Here we have 6 crystals of space group R3m. Their elastic constant C12 and lattice parameter a were computed with PBE+D4, using CP2K 2026.2.

```
crystal,C12 (GPa),a (Å)
ZnSiN2,115,3.06
GaBP2,45,3.51
Al2AsP,50,3.93
InSbSe3,35,4.03
BiSbSe3,25,4.10
MgZnSe2,40,4.12
```

If you compare crystals two at a time, the one with the larger lattice parameter a mostly has the lower elastic constant C12. The tendency does not hold for Al2AsP compared with GaBP2. Although the lattice parameter a of Al2AsP is larger, at 3.93 Å against 3.51 Å, its elastic constant C12 of 50 GPa is higher than the 45 GPa of GaBP2. Taking the 3 crystals that contain selenium on their own gives a mean elastic constant C12 of 33 GPa, against 70 GPa for the others.